The table below lists the density, effective electron mass, volume per atom and band gap of 7 crystals that contain lithium, all calculated with PW91 in GPAW 26.7.0.

```
crystal           structure  density (g/cm³)  electron mass (mₑ)  volume per atom (Å³)  band gap (eV)
CsLi3S2               P-3m1            1.777               0.442                  33.9           2.69
Li2AsPSe4                P1            4.070               0.338                  22.2           0.61
LiPSe2                   Cc            3.719               0.387                  21.9           0.82
LiCuCl2                R-3m            3.436               0.384                  17.1           1.78
Ba2LiAgF6             Fm-3m            5.393               0.513                  15.5           2.63
BaLiF3     cubic perovskite            5.065               0.591                  13.2           6.64
LiNiBrO6               P312            4.127               1.495                  10.8           0.98
```

The effective electron mass and the volume per atom run roughly against each other: a larger effective electron mass usually comes with a smaller volume per atom. CsLi3S2 and LiCuCl2 go against this trend. CsLi3S2 has the larger effective electron mass of the two (0.442 mₑ against 0.384 mₑ), yet its volume per atom, 33.9 Å³, is larger than that of LiCuCl2, 17.1 Å³. With PW91, calculated volumes usually come out slightly too large, and the densities correspondingly slightly too low. Calculations of this kind cannot tell us whether all of these crystals can actually be made, and some of them exist only on paper.